We calculated the Debye temperature, longitudinal speed of sound and formation energy of 12 crystals of four elements with PBE, using the unnamed code, and list them in the table.

```
crystal              elastic Debye temperature (K)  longitudinal speed of sound (km/s)  formation energy (eV/atom)
YScSi2O7 (C2)                                598.4                                 7.9                      -3.189
ScAlGa4N6 (Cm)                               594.5                                 7.5                      -0.760
AlGaCu2O4 (P-3m1)                            529.0                                 6.7                      -1.663
AlGaIn4N6 (Cm)                               450.2                                 6.1                      -0.179
Sr3LiNbO6 (R-3c)                             425.9                                 5.7                      -2.761
Ti8Mn4Be3Os (Pm-3m)                          420.2                                 6.1                      -0.268
Ti2ZnGeO6 (R3)                               382.4                                 6.0                      -2.244
ScAlBi2O6 (R3)                               375.9                                 5.4                      -2.055
Zr4NiPd3Sn4 (P-43m)                          327.8                                 5.0                      -0.757
AlInSbP (Cm)                                 284.8                                 4.6                      -0.231
Zn3CdTe2Se2 (Fmm2)                           217.3                                 3.7                      -0.550
Cs2Pb2I5Br (I4/mmm)                          109.8                                 2.3                      -1.179
```

The Debye temperature and the longitudinal speed of sound largely go together: a higher Debye temperature usually comes with a higher longitudinal speed of sound. One exception is Sr3LiNbO6, which has a higher Debye temperature than Ti8Mn4Be3Os (425.9 K against 420.2 K) but a lower longitudinal speed of sound (5.7 km/s against 6.1 km/s).